### Computed mean nearest-neighbour distance, formation energy and density for a set of crystals of space group Cmmm

The table contains 17 crystals of space group Cmmm. For each crystal it shows the mean nearest-neighbour distance, formation energy and density, calculated with MACE-MPA-0 in MACE.

| crystal | mean nearest-neighbour distance (Å) | formation energy (eV/atom) | density (g/cm³) |
|---|---|---|---|
| BaSrZr2O6 | 2.25 | -3.37 | 5.58 |
| BaSrLi8B4O12 | 1.68 | -2.54 | 2.85 |
| NbSbO4 | 2.07 | -2.06 | 5.50 |
| NaSrSn2O6 | 2.17 | -1.90 | 5.46 |
| MgAs2O6 | 1.84 | -1.62 | 4.90 |
| SrCu2O3 | 2.03 | -1.46 | 5.33 |
| HfTiS4 | 2.45 | -1.30 | 4.65 |
| RhIr3O8 | 1.98 | -0.95 | 10.10 |
| BiSbS2O2 | 2.33 | -0.59 | 6.00 |
| Lu2Co5RuB4 | 2.21 | -0.52 | 9.86 |
| TaBiSe4 | 2.61 | -0.38 | 6.87 |
| TiNbPd14 | 2.76 | -0.32 | 10.97 |
| MnPt5 | 2.75 | -0.26 | 18.58 |
| TiW | 2.75 | -0.02 | 11.97 |
| MnCo2Ni5 | 2.49 | -0.01 | 8.66 |
| W2Mo | 2.74 | 0.00 | 16.14 |
| CrW | 2.60 | 0.12 | 13.83 |

Crystals with a higher formation energy mostly have a higher density as well. This is a tendency, not a strict rule. The tendency does not hold for HfTiS4 and BaSrZr2O6. For HfTiS4, the formation energy is -1.30 eV/atom and the density is 4.65 g/cm³. For BaSrZr2O6, they are -3.37 eV/atom and 5.58 g/cm³. So HfTiS4 has the higher formation energy but the lower density. Likewise, TaBiSe4 does not follow the tendency when set against RhIr3O8. With -0.38 eV/atom, TaBiSe4 has the higher formation energy, while RhIr3O8 has -0.95 eV/atom. The density of TaBiSe4, however, is lower: 6.87 g/cm³, where RhIr3O8 has 10.10 g/cm³. Of all crystals in the table, CrW has the highest formation energy and BaSrZr2O6 the lowest. For the 4 crystals that contain strontium, the mean formation energy is -2.32 eV/atom, compared with -0.61 eV/atom for the others.